# Table of formation energy and volume per atom for crystals of space group Pm

For each of the 12 crystals of space group Pm below, the formation energy and volume per atom were calculated with PBE, using VASP 6.6.1.

| crystal | formation energy (eV/atom) | volume per atom (Å³) |
|---|---|---|
| Sc2Mn9Co3P7 | -0.75 | 12.1 |
| In3BN4 | 0.12 | 13.3 |
| TaV2BiO10 | -1.96 | 14.0 |
| ZrHf5N4 | -1.47 | 14.1 |
| NiPd2PtGe4 | -0.41 | 16.0 |
| Hf4TeS3O20 | -2.18 | 16.5 |
| Si5GeP7N | -0.20 | 21.2 |
| Ga2In2Sb3As | -0.13 | 31.6 |
| KLaAl2As2 | -0.49 | 32.1 |
| MgZnCd6Hg2Te10 | -0.43 | 35.5 |
| Mg3CdHg2Te6 | -0.56 | 35.5 |
| K2CdPbSbP | -0.27 | 36.1 |

The highest formation energy here belongs to In3BN4 (0.12 eV/atom), and the lowest to Hf4TeS3O20 (-2.18 eV/atom). The volume per atom shows no obvious dependence on the formation energy across the table.